Calculated c-axis products of resistivity and mean free path across crystals of space group P4/mmm

For 8 crystals of space group P4/mmm, the c-axis products of resistivity and mean free path listed here were calculated with PBE, using VASP 6.6.1. Unlike the other columns, the mean atomic mass comes from the formula, not from the calculations.

```
crystal	mean atomic mass (u)	c-axis product of resistivity and mean free path (×10⁻¹⁶ Ω m²)
PtIr	193.65	3.6
HfRu2Ge	113.31	74.5
NiAgPt2	139.18	9.6
NiIr	125.46	5.2
Mn2CoNi	56.88	12.5
CuPd	84.98	12.0
TaCo2Cu	90.59	24.9
PdIr	149.32	4.9
```

With 74.5 ×10⁻¹⁶ Ω m², HfRu2Ge has the largest c-axis product of resistivity and mean free path in the table, and PtIr has the smallest, at 3.6 ×10⁻¹⁶ Ω m². Broadly, the c-axis product of resistivity and mean free path and the mean atomic mass move in opposite directions, with some exceptions. An exception appears with HfRu2Ge and Mn2CoNi. Although HfRu2Ge has the larger c-axis product of resistivity and mean free path (74.5 ×10⁻¹⁶ Ω m² against 12.5 ×10⁻¹⁶ Ω m²), its mean atomic mass of 113.31 u is higher than the 56.88 u of Mn2CoNi. In the series NiIr 5.2 ×10⁻¹⁶ Ω m², PdIr 4.9 ×10⁻¹⁶ Ω m², PtIr 3.6 ×10⁻¹⁶ Ω m², the c-axis product of resistivity and mean free path decreases steadily from one member to the next.